Computed maximum shift of a host atom, defect formation energy and outward shift of the neighbours across point defects in crystals that contain sulfur

Using UPET with PET-OMat-S, we calculated the maximum shift of a host atom, defect formation energy and outward shift of the neighbours of 14 point defects in crystals that contain sulfur. The results are tabulated here.

| crystal | crystal structure | defect | max. shift of a host atom (Å) | defect formation energy (eV) | mean outward shift of neighbours (Å) |
|---|---|---|---|---|---|
| Cd2SeS | P-4m2 | S-on-Se antisite, cell of 32 atoms | 0.086 | −0.046 | −0.1 |
| MgS | rock salt | Mg vacancy, cell of 53 atoms | 0.098 | 3.838 | 0.1 |
| Li4SiGeS6 | Cm | Li vacancy (site 1 of 2), cell of 35 atoms | 0.117 | 3.265 | −0.1 |
| ZnCdHgS3 | P3m1 | Hg-on-Zn antisite, +2% biaxial strain in the (0001) plane, cell of 24 atoms | 0.175 | 1.086 | 0.2 |
| Pb7TeSe5S | R3m | Se vacancy (site 1 of 5), cell of 41 atoms | 0.199 | 2.038 | 0.2 |
| ZnHgS2 | P3m1 | Hg vacancy (site 3 of 3), cell of 35 atoms | 0.220 | 2.084 | −0.2 |
| Cu3PS4 | Pmn2_1 | Cu-on-S antisite (site 1 of 3), cell of 32 atoms | 0.386 | 2.465 | 0.2 |
| CuPtAsS2 | Cmc2_1 | S vacancy (next to 1 As, 2 Cu and 1 Pt), cell of 29 atoms | 0.410 | 1.619 | 0.1 |
| HfS2 | – | Hf vacancy, sheet, cell of 35 atoms | 0.524 | 6.051 | −0.2 |
| CdZnS2 | P3m1 | S vacancy (next to 3 Cd and 1 Zn), cell of 35 atoms | 0.558 | 1.974 | −0.3 |
| Cu2SeS | P3m1 | S vacancy (site 1 of 3), cell of 35 atoms | 0.650 | 0.832 | 0.4 |
| Cd4SeS3 | P3m1 | S vacancy (site 3 of 3), cell of 31 atoms | 0.689 | 2.715 | −0.2 |
| Sn3Se5S | – | Sn vacancy (next to 6 Se), sheet, cell of 26 atoms | 1.194 | 3.717 | 0.2 |
| Mg4ZnS5 | C2/m | S vacancy (next to 5 Mg and 1 Zn), cell of 29 atoms | 1.380 | 3.117 | −0.1 |

In this set, maximum shift of a host atom and defect formation energy appear unrelated. Among all entries, the S vacancy in Mg4ZnS5 has the largest maximum shift of a host atom at 1.380 Å, while the S-on-Se antisite in Cd2SeS has the smallest at 0.086 Å. Only neutral defects are treated, and each energy refers to exchange of atoms with the pure elements.